# Data for crystals of space group I4/mmm: calculated formation energy and volume per atom

Listed here are 10 crystals of space group I4/mmm with their formation energy and volume per atom. These are calculated values, obtained with PBE in VASP, not measurements. The mean atomic mass is not a result of the calculations. It follows directly from the chemical formula.

```
crystal	formation energy (eV/atom)	volume per atom (Å³)	mean atomic mass (u)
GaCu2	-0.07	13.18	65.6
Cu3Pt2	-0.07	13.48	116.2
Al4Cu	-0.08	15.32	34.3
ErCr4Al8	-0.21	15.41	45.5
HfAl8Fe4	-0.41	14.03	47.5
NaAgSe	-0.59	32.50	69.9
Nd2Fe4Cu2P5	-0.72	14.81	61.1
Ca2Co3P4	-0.74	15.46	42.3
Ca2As	-0.94	27.71	51.7
Ba2ZrS4	-1.91	28.35	70.6
```

The formation energy and the volume per atom tend to run in opposite directions here. Where the formation energy is higher, the volume per atom is mostly smaller. Compare Al4Cu with HfAl8Fe4: the formation energy of Al4Cu is higher (−0.08 eV/atom against −0.41 eV/atom), while its volume per atom is larger (15.32 Å³ against 14.03 Å³). This runs against the tendency.

The same departure from the tendency also appears for ErCr4Al8 and Nd2Fe4Cu2P5: the formation energy of ErCr4Al8 is higher (−0.21 eV/atom versus −0.72 eV/atom), but its volume per atom is larger, at 15.41 Å³ compared with 14.81 Å³. The 4 crystals that contain copper have a mean formation energy of −0.23 eV/atom. For the others the mean is −0.80 eV/atom.